The table lists 11 point defects in crystals that contain titanium with their maximum atomic spin moment and defect formation energy, all calculated with PBE+D3(BJ) in VASP 6.6.1.

```json
[
  {"crystal": "TiCl3", "crystal structure": "P6_3/mcm", "defect": "Ti interstitial, cell of 25 atoms", "max. spin moment of an atom (μB)": 1.367, "defect formation energy (eV)": 0.32},
  {"crystal": "TiVI6", "crystal structure": "P-31m", "defect": "H interstitial, cell of 25 atoms", "max. spin moment of an atom (μB)": 2.124, "defect formation energy (eV)": 0.93},
  {"crystal": "ZrTiBr3Cl3", "crystal structure": "P31m", "defect": "Ti interstitial, cell of 25 atoms", "max. spin moment of an atom (μB)": 1.600, "defect formation energy (eV)": 1.03},
  {"crystal": "TiBr3", "crystal structure": "R-3", "defect": "Ti-on-Br antisite, cell of 32 atoms", "max. spin moment of an atom (μB)": 1.106, "defect formation energy (eV)": 1.19},
  {"crystal": "TiWTe2S2", "crystal structure": "P-6m2", "defect": "S-on-W antisite, cell of 24 atoms", "max. spin moment of an atom (μB)": 0.305, "defect formation energy (eV)": 1.51},
  {"crystal": "TiPt3Se7S", "crystal structure": "P3m1", "defect": "Se vacancy (site 5 of 7), cell of 35 atoms", "max. spin moment of an atom (μB)": 0.588, "defect formation energy (eV)": 1.80},
  {"crystal": "TiSn3Se4S4", "crystal structure": "P3m1", "defect": "Se vacancy (site 3 of 4), cell of 47 atoms", "max. spin moment of an atom (μB)": 0.523, "defect formation energy (eV)": 2.03},
  {"crystal": "TiAsCl", "crystal structure": "P3m1", "defect": "As vacancy, +1% biaxial strain in the (0001) plane, cell of 26 atoms", "max. spin moment of an atom (μB)": 0.539, "defect formation energy (eV)": 2.05},
  {"crystal": "TiSnSeS3", "crystal structure": "P3m1", "defect": "S vacancy (site 1 of 3), cell of 23 atoms", "max. spin moment of an atom (μB)": 0.493, "defect formation energy (eV)": 2.44},
  {"crystal": "Hf2TiS6", "crystal structure": "P-3m1", "defect": "S vacancy (site 2 of 3), cell of 35 atoms", "max. spin moment of an atom (μB)": 0.505, "defect formation energy (eV)": 2.61},
  {"crystal": "HfTiCl8", "crystal structure": "P2", "defect": "Cl vacancy (site 4 of 4), cell of 29 atoms", "max. spin moment of an atom (μB)": 0.586, "defect formation energy (eV)": 2.88}
]
```

The maximum atomic spin moment and the defect formation energy tend to run against each other. A larger maximum atomic spin moment usually comes with a lower defect formation energy. Compare the Cl vacancy in HfTiCl8 and the S-on-W antisite in TiWTe2S2: the maximum atomic spin moment is 0.586 μB for the Cl vacancy in HfTiCl8 and 0.305 μB for the S-on-W antisite in TiWTe2S2, while the defect formation energy is 2.88 eV and 1.51 eV. So here the larger maximum atomic spin moment goes with the higher defect formation energy.

Taking only the 5 crystals that contain sulfur, the mean maximum atomic spin moment comes to 0.483 μB, against 1.220 μB for the remaining ones. The Se vacancy in TiPt3Se7S and the Cl vacancy in HfTiCl8 have nearly the same maximum atomic spin moment, 0.588 μB and 0.586 μB, yet their defect formation energies clearly differ: 1.80 eV and 2.88 eV. Of the crystals in the table, the H interstitial in TiVI6 has the largest maximum atomic spin moment, 2.124 μB, and the S-on-W antisite in TiWTe2S2 the smallest, 0.305 μB.

All defects here are neutral. Their energies refer to atoms exchanged with the pure elements.